For 7 crystals that contain tin, the density and volume per atom given in the table were obtained from PET-MAD-S 1.6 calculations performed with UPET 0.3.1. The mean atomic mass requires no calculation, as it is fixed by the chemical formula.

| crystal | mean atomic mass (u) | density (g/cm³) | volume per atom (Å³) |
|---|---|---|---|
| Cs2Sn2Br3Cl3 (Amm2) | 85 | 3.8 | 36.82 |
| In2SnSe4 (I-4m2) | 95 | 6.0 | 26.46 |
| Si3Sn2 (C2/m) | 64 | 4.2 | 25.36 |
| Li2Sn5 (P4/mbm) | 87 | 6.1 | 23.49 |
| ScAgSn (half-Heusler) | 91 | 6.6 | 22.74 |
| Li2HgSn (F-43m) | 83 | 7.1 | 19.45 |
| Cu3Pd3Sn2 (R-3m) | 93 | 10.3 | 14.99 |

The density ranges from 3.8 g/cm³ for Cs2Sn2Br3Cl3 to 10.3 g/cm³ for Cu3Pd3Sn2. Across the table, the density generally runs opposite to the volume per atom: where the volume per atom is larger, the density is usually lower.

This trend does not hold for every pair, however. Of In2SnSe4 and Si3Sn2, In2SnSe4 has the larger volume per atom (26.46 Å³ against 25.36 Å³), yet its density (6.0 g/cm³) is higher than that of Si3Sn2 (4.2 g/cm³). Although In2SnSe4 has the larger volume per atom, it is the denser of the two because its atoms are heavier on average, at 95 u against 64 u for Si3Sn2.